# Table of effective hole mass, density, formation energy and minimum direct gap: crystals that contain magnesium

This table holds the effective hole mass, density, formation energy and minimum direct gap of 17 crystals that contain magnesium, calculated with PBEsol in VASP 6.6.1.

```
crystal       structure  hole mass (mₑ)  density (g/cm³)  formation energy (eV/atom)  minimum direct gap (eV)
Mg2Cd2TeS3         P3m1           0.283              4.0                       -0.89                    0.333
MgZnCd2O4            Cm           0.341              5.6                       -1.52                    0.375
Mg3Te2Se           C2/m           0.301              4.7                       -0.95                    0.558
MgCd3TeSe3         P3m1           0.298              5.1                       -0.63                    0.600
CsMgBi           P4/nmm           0.392              5.4                       -0.52                    0.640
MgCd2HgTe4           Cm           0.156              5.8                       -0.42                    0.644
MgCd4Se5          I-4m2           0.217              5.2                       -0.69                    0.808
Mg2SnO3           P-3m1           0.981              5.3                       -2.08                    0.878
MgCd3Sn4O8         P3m1           0.922              6.2                       -1.28                    0.941
MgSiAsP      I2_12_12_1           0.275              3.0                       -0.35                    1.084
MgSc2SnO6         P-6m2           1.193              4.6                       -2.73                    1.309
Mg4TeSeS2         P-4m2           0.661              3.0                       -1.18                    1.726
MgGa2Se2S2           C2           0.528              3.9                       -0.84                    2.216
MgTe        zinc blende           0.403              3.8                       -0.82                    2.345
Mg5Cd3S8            P-4           0.553              3.2                       -1.12                    2.363
MgWO4          I4_1/amd           3.159              5.9                       -2.36                    4.364
MgSiN2           Pna2_1           1.408              3.1                       -1.32                    4.484
```

The effective hole mass ranges from 0.156 mₑ for MgCd2HgTe4 to 3.159 mₑ for MgWO4. Sorting by formation energy roughly reverses the order by effective hole mass, since higher formation energies tend to come with smaller effective hole masses. I note CsMgBi against Mg2Cd2TeS3 as an exception: the formation energy is -0.52 eV/atom vs. -0.89 eV/atom, so the formation energy of CsMgBi is higher, while its effective hole mass, 0.392 mₑ, is larger than the 0.283 mₑ I get for Mg2Cd2TeS3. I see the same break in the pattern for Mg5Cd3S8 compared with MgZnCd2O4. Mg5Cd3S8 has a higher formation energy, -1.12 eV/atom to -1.52 eV/atom, while its effective hole mass (0.553 mₑ) is larger than that of MgZnCd2O4 (0.341 mₑ).